Surface energy, density of states near the Fermi level and work function across a set of films that contain palladium

Below are the surface energy, density of states near the Fermi level and work function of 12 films that contain palladium. All values come from calculations with PBEsol in GPAW 26.7.0.

| crystal | crystal structure | film | surface energy (J/m²) | DOS within 0.2 eV of the Fermi level (states/eV per atom) | work function (eV) |
|---|---|---|---|---|---|
| PdRh(110) | P4/mmm | 5.8 Å | 2.255 | 1.9 | 5.104 |
| MnCoNiPd(110) | Pmm2 | 4.2 Å | 1.985 | 1.1 | 4.894 |
| PdIr(11-20) | R-3m | 8.2 Å | 2.577 | 1.5 | 4.956 |
| PdPt2Sn6(10-10) | P-3m1 | 11.8 Å | 0.931 | 0.5 | 4.444 |
| Mg2ZnPd(110) | P4/mmm | 4.5 Å | 1.033 | 0.5 | 3.808 |
| Pd2As(10-10) | P-62m | 5.8 Å | 1.111 | 0.5 | 4.783 |
| Ti2Pd(100) | I4/mmm | 6.2 Å | 2.245 | 1.2 | 3.713 |
| AuPd3(111) | Cu3Au type | 4.5 Å | 1.514 | 1.6 | 5.432 |
| CrPdSb2(10-10) | P-3m1 | 7.1 Å | 0.922 | 0.6 | 4.742 |
| Au3Pd(100) | I4/mmm | 4.1 Å | 1.399 | 0.5 | 5.503 |
| PdPt3Mo2(110) | Pmm2 | 4.5 Å | 2.144 | 0.8 | 5.179 |
| PdPtGe2(100) | Pmn2_1 | 3.7 Å | 1.047 | 0.4 | 4.927 |

Among these crystals, PdRh(110) has the highest density of states near the Fermi level, at 1.9 states/eV per atom, while PdPtGe2(100) has the lowest, at 0.4 states/eV per atom. In general, a higher density of states near the Fermi level goes with a higher surface energy in this table.

With a density of states near the Fermi level of 0.6 states/eV per atom, CrPdSb2(10-10) exceeds PdPtGe2(100) (0.4 states/eV per atom) in this respect, yet the surface energy of CrPdSb2(10-10), 0.922 J/m², is lower than that of PdPtGe2(100), 1.047 J/m². Another exception is AuPd3(111) compared with Ti2Pd(100). Although the density of states near the Fermi level of AuPd3(111) is higher (1.6 states/eV per atom versus 1.2 states/eV per atom), its surface energy (1.514 J/m²) is lower than that of Ti2Pd(100) (2.245 J/m²). The 3 crystals that contain platinum have a mean density of states near the Fermi level of 0.6 states/eV per atom, the others one of 1.0 states/eV per atom.